### Minimum direct gap, effective electron mass and effective hole mass for a set of crystals that contain tellurium

For this exercise we computed the minimum direct gap, effective electron mass and effective hole mass of 9 crystals that contain tellurium with PW91, using GPAW 26.7.0, and collected the results in the following table. Before these calculations, all structures were relaxed with a different method, PBE. The mean atomic mass is included for comparison. It follows from the formula rather than from any calculation.

| crystal | minimum direct gap (eV) | electron mass (mₑ) | mean atomic mass (u) | hole mass (mₑ) |
|---|---|---|---|---|
| Zn2CdHgTe4 (Cm) | 0.32 | 0.036 | 119.27 | 0.112 |
| Mg3CdHg2Te6 (Pm) | 0.47 | 0.056 | 112.68 | 0.141 |
| Cd2TeS (Cm) | 0.41 | 0.065 | 96.12 | 0.173 |
| Sb4Te3S3 (C2/m) | 0.33 | 0.163 | 96.60 | 0.315 |
| Ge2SnTe2Se (P3m1) | 0.57 | 0.286 | 99.69 | 0.205 |
| SnPTe3 (P2_1/c) | 0.60 | 0.335 | 106.50 | 1.215 |
| Pb2TeS (C2/m) | 1.25 | 0.387 | 143.51 | 0.335 |
| Pb8Te3Se4S (P3m1) | 0.97 | 0.542 | 149.27 | 0.913 |
| Li2CdSiTe4 (I-4) | 1.73 | 0.597 | 83.10 | 0.432 |

Crystals with a larger effective electron mass tend to have a larger effective hole mass as well. You can see an exception in Li2CdSiTe4 and SnPTe3: Li2CdSiTe4 has the larger effective electron mass of the two, 0.597 mₑ compared with 0.335 mₑ, and still its effective hole mass (0.432 mₑ) is smaller than that of SnPTe3 (1.215 mₑ).